The shear modulus and volume per atom of crystals of space group P-43m

The table covers 11 crystals of space group P-43m. For each one it lists the shear modulus and volume per atom, as calculated in Quantum ESPRESSO with PBEsol.

| crystal | shear modulus (GPa) | volume per atom (Å³) |
|---|---|---|
| B4P3N | 184.54 | 10.0 |
| V4Co4SiGe3 | 100.05 | 13.3 |
| B4Sb3As | 93.89 | 16.7 |
| Sc4Ni3PdSb4 | 65.77 | 18.9 |
| Ti3SiC4 | 47.19 | 12.2 |
| Ga4As3P | 45.31 | 22.0 |
| Zr3SnC4 | 38.89 | 16.1 |
| Ga3InSb4 | 25.84 | 29.9 |
| ZnCd3Se4 | 17.84 | 26.6 |
| Mg4Ag4Sb3As | 17.43 | 21.9 |
| Hg3PbTe4 | 4.10 | 37.6 |

The volume per atom runs from 10.0 Å³ for B4P3N up to 37.6 Å³ for Hg3PbTe4. Here shear modulus and volume per atom tend to go in opposite directions: where the shear modulus is higher, the volume per atom is mostly smaller. A counterexample is B4Sb3As, which has a higher shear modulus than Ti3SiC4 (93.89 GPa against 47.19 GPa) and still a volume per atom that is larger (16.7 Å³ against 12.2 Å³). Look also at Sc4Ni3PdSb4 and Zr3SnC4. The shear modulus is higher for Sc4Ni3PdSb4, with 65.77 GPa against 38.89 GPa for Zr3SnC4. The volume per atom of Sc4Ni3PdSb4, however, is larger: 18.9 Å³ for Sc4Ni3PdSb4 against 16.1 Å³ for Zr3SnC4.